Calculated values of formation energy, volume per atom, effective hole mass and band gap are tabulated for 9 crystals that contain oxygen. The method is rVV10 and the unnamed program.

| crystal | structure | formation energy (eV/atom) | volume per atom (Å³) | hole mass (mₑ) | band gap (eV) |
|---|---|---|---|---|---|
| W3Te5O | Cm | -0.2204 | 25.01 | 0.93 | 0.7 |
| HfTi2GeO8 | Pmm2 | -2.8192 | 11.39 | 2.04 | 1.9 |
| MgGe3O4 | Amm2 | -1.5400 | 15.21 | 1.65 | 1.3 |
| PtO2 | CdI2 type | -0.6137 | 11.94 | 2.28 | 1.2 |
| GeO | Cmce | -1.1671 | 15.61 | 1.39 | 1.8 |
| AgNO2 | Imm2 | -0.2139 | 13.64 | 1.70 | 1.2 |
| SrPbO2 | Pmc2_1 | -2.1036 | 18.09 | 0.30 | 1.1 |
| Cr3InCl4O4 | Pmm2 | -1.6806 | 17.02 | 1.06 | 0.9 |
| Lu2Ge2O5 | P-3m1 | -2.2969 | 14.53 | 2.01 | 0.8 |

The extremes of effective hole mass are PtO2 with 2.28 mₑ and SrPbO2 with 0.30 mₑ. On the whole, the volume per atom is smaller where the effective hole mass is larger. Compare W3Te5O with SrPbO2: the effective hole mass is 0.93 mₑ and 0.30 mₑ respectively, so W3Te5O has the larger effective hole mass, yet its volume per atom is larger (25.01 Å³ against 18.09 Å³).